Using VASP with r2SCAN+rVV10, we computed the minimum direct gaps for a set of 12 crystals of space group Fm-3m, listed in the table that follows. The crystal structures were relaxed beforehand with PBEsol. One column, the mean atomic mass, is simply worked out from the formula rather than calculated.

```
crystal	minimum direct gap (eV)	mean atomic mass (u)
Cs2NaInF6	6.537	51.8
Rb2ScTlCl6	3.563	63.3
Ba2TiSnO6	3.477	53.7
HfTiPb2O6	2.988	73.7
Ba2ZrTiO6	2.799	51.0
Cs2AgBiBr6	2.645	106.2
Cs2InAgF6	2.558	60.2
BaTi2PbO6	2.296	53.6
Cs2PtCl6	2.249	74.8
BaSrTi2O6	2.221	41.7
HfTiSn2O6	2.118	56.0
HfTiGe2O6	2.049	46.8
```

Sorting by mean atomic mass leaves the minimum direct gap without a clear pattern. Cs2NaInF6 stands out with the largest minimum direct gap in the table (6.537 eV), and HfTiGe2O6 has the smallest minimum direct gap (2.049 eV).